**Mean nearest-neighbour distance, Debye temperature and maximum zone-centre phonon frequency without LO shift of crystals of three elements**

For 9 crystals of three elements, the mean nearest-neighbour distance, Debye temperature and maximum zone-centre phonon frequency without LO shift are given in the following table. The values were obtained from calculations with PET-MAD-S 1.6 in UPET 0.3.1.

```
crystal             mean nearest-neighbour distance (Å)  elastic Debye temperature (K)  max. phonon at Γ, no LO shift (cm⁻¹)
NbWO4 (Cmmm)                                     1.9871                            532                                 712.8
Al2PN (P-4m2)                                    2.0928                            668                                 628.8
NbMo2N3 (P6_3/mmc)                               2.1876                            691                                 541.4
BaBeS4 (P2_1/c)                                  2.3117                            297                                 455.4
YInN2 (P4/mmm)                                   2.3945                            539                                 461.9
ZnGa8Pt (C222)                                   2.5443                            186                                 233.1
TiTa2Si6 (C222)                                  2.5474                            570                                 385.6
TiAl2Rh (P-6m2)                                  2.6151                            419                                 350.0
Mg3ZnSe4 (R-3m)                                  2.7104                            342                                 335.9
```

A higher maximum zone-centre phonon frequency without LO shift mostly goes with a higher Debye temperature in this table, but not in every case. The trend does not hold everywhere. Compared with NbMo2N3, NbWO4 has a higher maximum zone-centre phonon frequency without LO shift (712.8 cm⁻¹ against 541.4 cm⁻¹), but its Debye temperature is lower (532 K against 691 K). The Debye temperature ranges from 186 K for ZnGa8Pt to 691 K for NbMo2N3. Clearly different values of Debye temperature are obtained for BaBeS4 (297 K) and YInN2 (539 K), even though their maximum zone-centre phonon frequency without LO shift is nearly the same (455.4 cm⁻¹ and 461.9 cm⁻¹). If only the 3 crystals that contain nitrogen are considered, a mean Debye temperature of 633 K is obtained, compared with 391 K for the remaining crystals.